## Crystals of space group I-42d: lattice parameter c, volume per atom and minimum optical phonon frequency

The table lists the lattice parameter c, volume per atom and minimum optical phonon frequency of 13 crystals of space group I-42d, as calculated with PBE in Quantum ESPRESSO 7.5.

| crystal | c (Å) | volume per atom (Å³) | min. optical phonon at Γ (cm⁻¹) |
|---|---|---|---|
| LiPN2 | 7.3221 | 9.5 | 308.6 |
| SiO2 | 7.3774 | 15.5 | 129.0 |
| MgSiN2 | 8.0816 | 10.8 | 288.4 |
| BeSiN2 | 8.1690 | 8.5 | 435.8 |
| SiS2 | 8.7159 | 23.2 | 111.4 |
| GeS2 | 9.0887 | 25.4 | 88.2 |
| MgZnO2 | 9.2820 | 12.3 | 147.7 |
| MgSnN2 | 9.6467 | 14.3 | 161.5 |
| SnS2 | 9.8646 | 30.9 | 63.1 |
| MgSiP2 | 10.2533 | 21.2 | 121.8 |
| AgGaS2 | 10.6266 | 22.2 | 36.1 |
| MgSiAs2 | 10.8248 | 24.1 | 75.7 |
| ZnSiAs2 | 11.0563 | 22.2 | 74.1 |

In general, the volume per atom is smaller where the minimum optical phonon frequency is higher. GeS2 and AgGaS2 go against this. Although the minimum optical phonon frequency of GeS2 (88.2 cm⁻¹) is higher than that of AgGaS2 (36.1 cm⁻¹), a larger volume per atom is obtained for GeS2: 25.4 Å³ against 22.2 Å³. Averaged over the 4 crystals that contain nitrogen, the minimum optical phonon frequency is 298.6 cm⁻¹. For the remaining crystals, the average is 94.1 cm⁻¹. A steady fall in minimum optical phonon frequency is seen down the group: MgSiN2 288.4 cm⁻¹, MgSiP2 121.8 cm⁻¹, MgSiAs2 75.7 cm⁻¹. The minimum optical phonon frequency of BeSiN2, 435.8 cm⁻¹, is the highest value in the table. At the other end, 36.1 cm⁻¹ is obtained for AgGaS2.